Calculated density and formation energy of crystals that contain nickel

For 9 crystals that contain nickel, the table gives density and formation energy. The values come from PBEsol calculations that I run in VASP 6.6.1. I include the mean atomic mass for comparison, but it comes straight from the formula, not from the calculations.

```
crystal       structure  density (g/cm³)  formation energy (eV/atom)  mean atomic mass (u)
YNi2SiB2         I4/mmm              5.6                     -0.2091                    43
CoNi4Si10          Immm              5.0                     -0.4999                    38
CoNi2AuGe4           Pm              9.7                     -0.2357                    83
Ni3IrSi8         P4/mmm              6.1                     -0.4959                    49
NiCuRu2            Pmmm             11.0                      0.2752                    81
Co2Ni2IrSi10        R3m              5.9                     -0.5425                    47
NiPdSn2          Pmn2_1              9.4                     -0.3886                   101
TiCrCoNiSb2         R3m              7.8                     -0.3053                    77
Ni4N              P-43m              8.0                      0.1522                    50
```

- NiCuRu2 has the highest density in the table, 11.0 g/cm³, and CoNi4Si10 the lowest, 5.0 g/cm³.
- I see a tendency for the mean atomic mass to be higher in crystals whose density is higher.
- NiCuRu2 and NiPdSn2 go against this: NiCuRu2 has the higher density (11.0 g/cm³ against 9.4 g/cm³), yet its mean atomic mass is lower, 81 u against 101 u.
- The lower density of NiPdSn2 comes from the room its atoms take up. They occupy 17.72 Å³ each, while those of NiCuRu2 occupy 12.21 Å³, and this more than offsets the heavier atoms of NiPdSn2.
- Averaged over the crystals that contain silicon, 4 in all, the density is 5.7 g/cm³. For the rest it is 9.2 g/cm³.